Table of mean nearest-neighbour distance and density, crystals that contain ruthenium

This table holds calculated mean nearest-neighbour distance and density for 14 crystals that contain ruthenium. The method was r2SCAN, and the program was VASP 6.6.1. The column of mean atomic mass needs no calculation. The formula fixes it.

```
crystal,structure,mean atomic mass (u),mean nearest-neighbour distance (Å),density (g/cm³)
RuSn2,I4/mcm,113,2.79,9.6
Al2CuRu,Cmme,55,2.54,6.9
IrRu3O8,Cmmm,52,1.94,8.2
Al6Co2NiRu3,Cmmm,53,2.51,7.1
CaRuO3,P6_3/mmc,38,2.06,5.3
Co2NiRuSi8,C2/m,42,2.30,5.3
RhRu7,Amm2,101,2.63,12.4
CoNi3RuSi10,Imm2,41,2.32,5.2
HfTi4RuC2N4,C2,46,2.10,7.5
Co4RuMo3,C2,78,2.39,10.0
AlRu,NiAs type,64,2.57,7.7
GaRu,Pnma,85,2.52,9.6
Ta2NbRu3,P4/mmm,126,2.69,13.2
ZrHfRu2N4,P2/m,66,2.19,10.4
```

Top of the range in density: Ta2NbRu3, 13.2 g/cm³. Bottom: CoNi3RuSi10, 5.2 g/cm³. In most cases, where the density is higher, the mean atomic mass is higher. The trend fails for ZrHfRu2N4 against RuSn2. Density: 10.4 g/cm³ and 9.6 g/cm³. Mean atomic mass: 66 u and 113 u. The mean atomic mass of ZrHfRu2N4 is lower despite the higher density. RuSn2 has a higher mean atomic mass than ZrHfRu2N4. Its volume per atom is larger, 19.537 Å³ against 10.548 Å³. Since density is mass over volume per atom, RuSn2 ends up less dense. Among the 3 crystals that contain nickel, the mean density is 5.9 g/cm³. Among the others it is 9.2 g/cm³.